Listed here are 10 crystals that contain tantalum together with their formation energy and mean nearest-neighbour distance, which were computed with r2SCAN using VASP 6.6.1. The calculations do not establish that each of these crystals can be made, and some of them have so far existed only on paper.

| crystal | structure | formation energy (eV/atom) | mean nearest-neighbour distance (Å) |
|---|---|---|---|
| YTaO4 | P2_1 | -3.5171 | 2.04 |
| La2ScTaO7 | Cmmm | -3.4801 | 2.14 |
| Ta2Al5Ru | P4/mmm | -0.2617 | 2.71 |
| ScTaO4 | P2_1 | -3.4775 | 2.02 |
| Ta5NbC3 | Cm | -0.7064 | 2.19 |
| Ti2TaNbO8 | Pmmm | -3.1245 | 2.00 |
| HfTaNbN3 | I4mm | -1.4182 | 2.17 |
| ZrTaN | P4/nmm | -0.8265 | 2.22 |
| Ba2LuTaO6 | P4/mmm | -3.4042 | 2.20 |
| Ba2TaFeO6 | Fm-3m | -2.9519 | 2.18 |

Of all the crystals in the table, Ta2Al5Ru shows the largest mean nearest-neighbour distance (2.71 Å) and Ti2TaNbO8 the smallest (2.00 Å). There is a general tendency for the mean nearest-neighbour distance to be larger in crystals whose formation energy is higher. The tendency does not hold for every pair. Ti2TaNbO8 has the higher formation energy (-3.1245 eV/atom against -3.4801 eV/atom for La2ScTaO7), yet its mean nearest-neighbour distance of 2.00 Å is smaller than that of La2ScTaO7, at 2.14 Å.